Table of density, transverse speed of sound, Poisson's ratio and estimated Vickers hardness for crystals that contain arsenic

The table lists the density, transverse speed of sound, Poisson's ratio and estimated Vickers hardness of 7 crystals that contain arsenic, calculated with r2SCAN in GPAW 26.7.0.

\begin{tabular}{lrrrrr}
\hline
crystal & structure & density (g/cm³) & transverse speed of sound (km/s) & Poisson's ratio & estimated Vickers hardness (GPa) \\
\hline
B2AsP & P-4m2 & 4.2 & 6.06 & 0.1296 & 23.22 \\
AlB3As4 & Amm2 & 4.6 & 4.34 & 0.1920 & 13.18 \\
Ga2In2AsP3 & Amm2 & 4.7 & 2.96 & 0.2668 & 6.24 \\
AlIn2As3 & P3m1 & 5.0 & 2.58 & 0.2767 & 5.04 \\
Ga4SbAs3 & P-43m & 5.3 & 2.84 & 0.2389 & 6.51 \\
Ga3SbAs2 & P3m1 & 5.4 & 2.74 & 0.2419 & 6.09 \\
GaInAs2 & I-42d & 5.5 & 2.61 & 0.2626 & 5.59 \\
\hline
\end{tabular}

GaInAs2 has the highest density, 5.5 g/cm³, while B2AsP has the lowest, 4.2 g/cm³. Crystals with a higher transverse speed of sound mostly have a lower density. Ga3SbAs2 and AlIn2As3 go against this tendency. The transverse speed of sound of Ga3SbAs2 is higher (2.74 km/s against 2.58 km/s), yet its density is higher: 5.4 g/cm³ against 5.0 g/cm³.